## Crystals that contain phosphorus, calculated densities

Calculated with LDA in Quantum ESPRESSO 7.5: densities for 8 crystals that contain phosphorus. The mean atomic mass column comes from the formula, not from the calculations.

```json
[
  {"crystal": "TaP (rock salt)", "mean atomic mass (u)": 105.96, "density (g/cm³)": 11.39},
  {"crystal": "LaPd2AsP (I4mm)", "mean atomic mass (u)": 91.53, "density (g/cm³)": 8.56},
  {"crystal": "TiTaP2 (P4/mmm)", "mean atomic mass (u)": 72.69, "density (g/cm³)": 8.01},
  {"crystal": "In7BAs2P6 (Pm)", "mean atomic mass (u)": 71.89, "density (g/cm³)": 5.10},
  {"crystal": "MoP (Pnma)", "mean atomic mass (u)": 63.46, "density (g/cm³)": 7.55},
  {"crystal": "Ag2BiPO6 (R3)", "mean atomic mass (u)": 55.17, "density (g/cm³)": 7.60},
  {"crystal": "Al2AsP (Pmn2_1)", "mean atomic mass (u)": 39.96, "density (g/cm³)": 3.13},
  {"crystal": "Al2PN (P-6m2)", "mean atomic mass (u)": 24.74, "density (g/cm³)": 2.60}
]
```

A higher mean atomic mass generally goes with a higher density here, though not in every case. One exception: the mean atomic mass of In7BAs2P6 is higher than that of Ag2BiPO6, 71.89 u against 55.17 u, yet its density, 5.10 g/cm³, is lower than 7.60 g/cm³. The lower density of In7BAs2P6 comes from a larger volume per atom (23.4 Å³, against 12.1 Å³ for Ag2BiPO6), which more than makes up for its heavier atoms. TaP has the highest density at 11.39 g/cm³. Al2PN has the lowest density at 2.60 g/cm³.

Compared with measurement, LDA usually gives slightly smaller volumes and so slightly higher densities.